## Density and lattice parameter a of crystals with the bcc structure

For 6 crystals with the bcc structure, the table gives the density and lattice parameter a as calculated with MACE-MPA-0 in MACE.

```json
[
  {"crystal": "Sc", "density (g/cm³)": 3.0, "a (Å)": 3.6618},
  {"crystal": "Mo", "density (g/cm³)": 10.2, "a (Å)": 3.1512},
  {"crystal": "Al", "density (g/cm³)": 2.7, "a (Å)": 3.2263},
  {"crystal": "Cu", "density (g/cm³)": 8.7, "a (Å)": 2.8935},
  {"crystal": "Ir", "density (g/cm³)": 20.7, "a (Å)": 3.1359},
  {"crystal": "Hg", "density (g/cm³)": 11.2, "a (Å)": 3.9028}
]
```

Looking at the lattice parameter a column, the largest value belongs to Hg (3.9028 Å) and the smallest to Cu (2.8935 Å). The lattice parameter a and the density show no clear relation in this table.